The table lists the elastic constant C33, effective electron mass and band gap of 16 crystals of four elements, calculated with PBEsol in GPAW 26.7.0.

| crystal | structure | C33 (GPa) | electron mass (mₑ) | band gap (eV) |
|---|---|---|---|---|
| Y2CuAgO4 | P-6m2 | 278 | 0.8 | 2.32 |
| MgScSe2I | I-4m2 | 90 | 0.6 | 1.71 |
| Lu2YScO6 | R3 | 179 | 0.5 | 4.09 |
| Be2GaCuS4 | I-42m | 140 | 0.5 | 2.04 |
| Na2Be2SbAs | P-6m2 | 44 | 0.5 | 0.69 |
| LuScAl2O6 | P-3m1 | 304 | 0.4 | 3.80 |
| CsBa2AsBr2 | P-6m2 | 42 | 0.3 | 1.05 |
| Na2CdSiS4 | I-42m | 68 | 0.3 | 1.80 |
| CsSr2AsI2 | P-6m2 | 48 | 0.3 | 0.59 |
| K4ZnAsP | R3m | 44 | 0.3 | 0.86 |
| Na2Li2TeSe | R3m | 42 | 0.2 | 2.08 |
| Rb2AlInSe4 | I-42m | 78 | 0.2 | 2.11 |
| Ca4SbAsO | I4mm | 88 | 0.2 | 1.06 |
| Mg2InAgSe4 | I-42m | 58 | 0.1 | 1.10 |
| Zn3CdSe3S | R3m | 111 | 0.1 | 1.10 |
| MgCd2HgSe4 | I-42m | 63 | 0.1 | 0.63 |

There is a positive tendency: where the elastic constant C33 is higher, the band gap is usually larger. Compare Ca4SbAsO and Na2Li2TeSe: the elastic constant C33 is 88 GPa for Ca4SbAsO and 42 GPa for Na2Li2TeSe, so Ca4SbAsO has the higher elastic constant C33. Its band gap is nevertheless smaller, at 1.06 eV against 2.08 eV. The 4 crystals that contain oxygen have a mean elastic constant C33 of 212 GPa, against 69 GPa for the others.